Crystals of two elements compared by mean nearest-neighbour distance, maximum zone-centre phonon frequency without LO shift and formation energy

This table covers 18 crystals of two elements. It shows mean nearest-neighbour distance, maximum zone-centre phonon frequency without LO shift and formation energy. Each value is a PBEsol result from the unnamed code.

| crystal | mean nearest-neighbour distance (Å) | max. phonon at Γ, no LO shift (cm⁻¹) | formation energy (eV/atom) |
|---|---|---|---|
| RbN2 (I4/mmm) | 1.7215 | 1913.2 | -0.1837 |
| Co2O3 (R-3c) | 1.8728 | 673.1 | -1.1414 |
| Nb2Ni (I4/mcm) | 2.5464 | 318.2 | -0.1807 |
| Ni7Ru (Fm-3m) | 2.4825 | 306.8 | 0.0825 |
| NiC6 (P6/mmm) | 1.5480 | 1491.5 | 0.3221 |
| NiSn (Pnma) | 2.5188 | 221.1 | -0.2505 |
| Cu7Ge (Fm-3m) | 2.5510 | 250.7 | -0.0178 |
| Ga4C3 (R-3m) | 2.0051 | 672.6 | 0.4989 |
| In2Au (CdI2 type) | 2.8176 | 144.3 | -0.1221 |
| Pt2W (Immm) | 2.7178 | 190.0 | -0.3762 |
| AgRu3 (Cu3Au type) | 2.7130 | 224.5 | 0.6172 |
| Si4Sn (C2/m) | 2.3892 | 487.9 | 0.0813 |
| FeNi (P4/mmm) | 2.4681 | 301.8 | -0.0543 |
| Sc3N2 (R-3m) | 2.1831 | 529.0 | -1.6672 |
| Ti8Cr (I4/mmm) | 2.6541 | 254.8 | 0.0834 |
| TiO2 (P3_221) | 1.8060 | 974.5 | -3.0118 |
| SnPb7 (P3m1) | 2.9504 | 138.2 | 0.2996 |
| CoS (NiAs type) | 2.2848 | 318.5 | -0.4251 |

Look at maximum zone-centre phonon frequency without LO shift and mean nearest-neighbour distance side by side. A higher maximum zone-centre phonon frequency without LO shift usually comes with a smaller mean nearest-neighbour distance. One exception is Ti8Cr compared with NiSn. The maximum zone-centre phonon frequency without LO shift of Ti8Cr is higher (254.8 cm⁻¹ against 221.1 cm⁻¹). Its mean nearest-neighbour distance, 2.6541 Å, is still larger than the 2.5188 Å of NiSn. Maximum zone-centre phonon frequency without LO shift spans from 138.2 cm⁻¹ for SnPb7 to 1913.2 cm⁻¹ for RbN2. So RbN2 has the highest maximum zone-centre phonon frequency without LO shift and SnPb7 the lowest maximum zone-centre phonon frequency without LO shift.